Here are the mean nearest-neighbour distance, elastic constant C13 and estimated Vickers hardness I got for 13 crystals that contain arsenic. All values were calculated in UPET 0.3.1 with PET-OMat-S+D3(BJ). Whether all of these crystals can be made was not something the calculations could show, and a few exist only on paper.

```
crystal      structure  mean nearest-neighbour distance (Å)  C13 (GPa)  estimated Vickers hardness (GPa)
B2SbAs            P3m1                               2.1214       29.4                              14.6
Al4AsP3            R3m                               2.3700       44.6                               6.7
Al4AsP3          P-4m2                               2.3763       64.2                               6.7
Ga4B2Sb3As3       P3m1                               2.3866       47.6                               4.1
Al2Ga4As3P3       P3m1                               2.3961       33.5                               6.4
Al6GaAs7         I-4m2                               2.4546       54.3                               6.0
Al3SbAs2          P3m1                               2.4878       35.4                               5.2
Al2GaSbAs2        P3m1                               2.4893       33.7                               5.2
Ga4InSbAs4         R3m                               2.4965       30.8                               4.7
AlGa2In3As6       P3m1                               2.5198       32.0                               4.4
GaIn2As3         I-4m2                               2.5651       44.7                               4.1
AlIn4As5         I-4m2                               2.5929       45.2                               4.1
AlIn3Sb3As         R3m                               2.6411       27.6                               3.3
```

Of all the crystals in the table, B2SbAs came out with the highest estimated Vickers hardness, 14.6 GPa, while AlIn3Sb3As came out with the lowest estimated Vickers hardness, 3.3 GPa. The mean nearest-neighbour distance and the estimated Vickers hardness tended to move in opposite directions: where the mean nearest-neighbour distance was larger, the estimated Vickers hardness was mostly lower. Al2GaSbAs2 and Ga4B2Sb3As3 did not fit this. The mean nearest-neighbour distance of Al2GaSbAs2 was larger (2.4893 Å against 2.3866 Å), but its estimated Vickers hardness was higher, 5.2 GPa against 4.1 GPa. I split the table into the 5 crystals that contain indium and the remainder. The mean estimated Vickers hardness was 4.1 GPa for the first group and 6.9 GPa for the second.